### Density of states near the Fermi level and work function of films with (111) faces

Below are density of states near the Fermi level and work function for 9 films with (111) faces. The values come from PBEsol calculations run in Quantum ESPRESSO 7.5. Structures come from an earlier relaxation with PBE.

```
crystal      crystal structure                    film  DOS within 0.2 eV of the Fermi level (states/eV per atom)  work function (eV)
Ti(111)                    fcc                   9.5 Å                                                       2.02                4.59
Zr3Al(111)          Cu3Au type                   5.1 Å                                                       1.99                4.05
Rh(111)                    fcc                   8.9 Å                                                       1.63                5.28
NbRu3(111)          Cu3Au type                   4.5 Å                                                       1.25                4.80
Co(111)                    fcc                  18.3 Å                                                       1.08                5.14
Ni3Si(111)          Cu3Au type                  10.1 Å                                                       0.96                5.10
Ti2H3F(111)                  –  10 Å, F at the surface                                                       0.69                4.10
PdSe2(111)                Pa-3                   7.2 Å                                                       0.67                5.47
Al2Pd(111)        antifluorite                  13.7 Å                                                       0.41                4.28
```

Here the work function varies without a clear connection to the density of states near the Fermi level. The work function ranges from 4.05 eV for Zr3Al(111) to 5.47 eV for PdSe2(111).